Table of Fermi velocity and lattice parameter a for crystals of the Cu3Au type

The following values of Fermi velocity and lattice parameter a were obtained from SCAN calculations in VASP for 16 crystals of the Cu3Au type.

<table>
<tr><th>crystal</th><th>mean Fermi velocity (×10⁵ m/s)</th><th>a (Å)</th></tr>
<tr><td>Ni3Ge</td><td>1.686</td><td>3.5157</td></tr>
<tr><td>Ni3Pt</td><td>2.730</td><td>3.5924</td></tr>
<tr><td>ZrPd3</td><td>2.744</td><td>3.9836</td></tr>
<tr><td>Cs3Sr</td><td>3.353</td><td>7.2339</td></tr>
<tr><td>Pt3Ge</td><td>3.497</td><td>3.8927</td></tr>
<tr><td>Ta3Ni</td><td>3.742</td><td>3.9932</td></tr>
<tr><td>InPt3</td><td>4.144</td><td>3.9726</td></tr>
<tr><td>FePt3</td><td>4.171</td><td>3.8430</td></tr>
<tr><td>YPd3</td><td>4.635</td><td>4.0828</td></tr>
<tr><td>HfRh3</td><td>4.751</td><td>3.8853</td></tr>
<tr><td>Fe3Ge</td><td>4.970</td><td>3.6430</td></tr>
<tr><td>VIr3</td><td>5.417</td><td>3.7595</td></tr>
<tr><td>TaIr3</td><td>6.869</td><td>3.8512</td></tr>
<tr><td>LaPd3</td><td>7.866</td><td>4.1870</td></tr>
<tr><td>Cu3As</td><td>9.655</td><td>3.6770</td></tr>
<tr><td>Ag3As</td><td>9.893</td><td>4.0967</td></tr>
</table>

The Fermi velocity ranges from 1.686 ×10⁵ m/s for Ni3Ge to 9.893 ×10⁵ m/s for Ag3As. In this set of crystals, the Fermi velocity does not follow the lattice parameter a in any recognizable way. Among the crystals listed, 3 contain nickel. Their mean Fermi velocity is 2.719 ×10⁵ m/s, compared with 5.536 ×10⁵ m/s for the rest.